# Calculated maximum atomic spin moment, density and volume per atom for crystals that contain platinum

The following table contains calculated values: the maximum atomic spin moment, density and volume per atom of 13 crystals that contain platinum, obtained with PBEsol in VASP 6.6.1. The mean atomic mass follows from the formula and is therefore not a calculated result.

```json
[
  {"crystal": "VPt3", "structure": "Cu3Au type", "max. spin moment of an atom (μB)": 1.4, "density (g/cm³)": 18.3, "mean atomic mass (u)": 159.05, "volume per atom (Å³)": 14.47},
  {"crystal": "CoPt", "structure": "P2/m", "max. spin moment of an atom (μB)": 1.8, "density (g/cm³)": 16.3, "mean atomic mass (u)": 127.01, "volume per atom (Å³)": 12.95},
  {"crystal": "FeCoNi4Pt6", "structure": "I4/mmm", "max. spin moment of an atom (μB)": 3.0, "density (g/cm³)": 16.3, "mean atomic mass (u)": 126.67, "volume per atom (Å³)": 12.94},
  {"crystal": "FePt", "structure": "I4_1/amd", "max. spin moment of an atom (μB)": 2.8, "density (g/cm³)": 15.5, "mean atomic mass (u)": 125.46, "volume per atom (Å³)": 13.45},
  {"crystal": "Co4PdPt2Ir", "structure": "P2/m", "max. spin moment of an atom (μB)": 1.9, "density (g/cm³)": 14.9, "mean atomic mass (u)": 115.57, "volume per atom (Å³)": 12.85},
  {"crystal": "Mn3Co2Ni4Pt3", "structure": "P2/m", "max. spin moment of an atom (μB)": 3.2, "density (g/cm³)": 12.5, "mean atomic mass (u)": 91.89, "volume per atom (Å³)": 12.16},
  {"crystal": "Fe2NiPt", "structure": "P4mm", "max. spin moment of an atom (μB)": 2.8, "density (g/cm³)": 12.5, "mean atomic mass (u)": 91.37, "volume per atom (Å³)": 12.18},
  {"crystal": "MnFe3Co2Pt2", "structure": "Amm2", "max. spin moment of an atom (μB)": 3.2, "density (g/cm³)": 12.3, "mean atomic mass (u)": 91.31, "volume per atom (Å³)": 12.36},
  {"crystal": "Ni6Pt", "structure": "C2/m", "max. spin moment of an atom (μB)": 0.7, "density (g/cm³)": 11.6, "mean atomic mass (u)": 78.18, "volume per atom (Å³)": 11.16},
  {"crystal": "Fe2Ni4PdPt", "structure": "Amm2", "max. spin moment of an atom (μB)": 3.0, "density (g/cm³)": 11.3, "mean atomic mass (u)": 81.00, "volume per atom (Å³)": 11.89},
  {"crystal": "Fe2CoPtB2", "structure": "Pma2", "max. spin moment of an atom (μB)": 2.2, "density (g/cm³)": 11.2, "mean atomic mass (u)": 64.55, "volume per atom (Å³)": 9.54},
  {"crystal": "Mn2Ni5Pt", "structure": "P4/mmm", "max. spin moment of an atom (μB)": 3.2, "density (g/cm³)": 10.8, "mean atomic mass (u)": 74.80, "volume per atom (Å³)": 11.46},
  {"crystal": "Al7CoNi4Pt2", "structure": "Pm", "max. spin moment of an atom (μB)": 0.4, "density (g/cm³)": 8.3, "mean atomic mass (u)": 62.34, "volume per atom (Å³)": 12.43}
]
```

VPt3 shows the largest volume per atom in the table (14.47 Å³), while the smallest belongs to Fe2CoPtB2 (9.54 Å³). As the volume per atom increases, the mean atomic mass mostly increases too. Compare Al7CoNi4Pt2 with Fe2Ni4PdPt. The volume per atom is larger for Al7CoNi4Pt2 (12.43 Å³, against 11.89 Å³), while the mean atomic mass of Al7CoNi4Pt2 is lower (62.34 u, against 81.00 u). Another case that does not follow the tendency concerns MnFe3Co2Pt2 and Mn3Co2Ni4Pt3. MnFe3Co2Pt2 has the larger volume per atom of the two (12.36 Å³ compared with 12.16 Å³), whereas its mean atomic mass is lower, at 91.31 u compared with 91.89 u for Mn3Co2Ni4Pt3.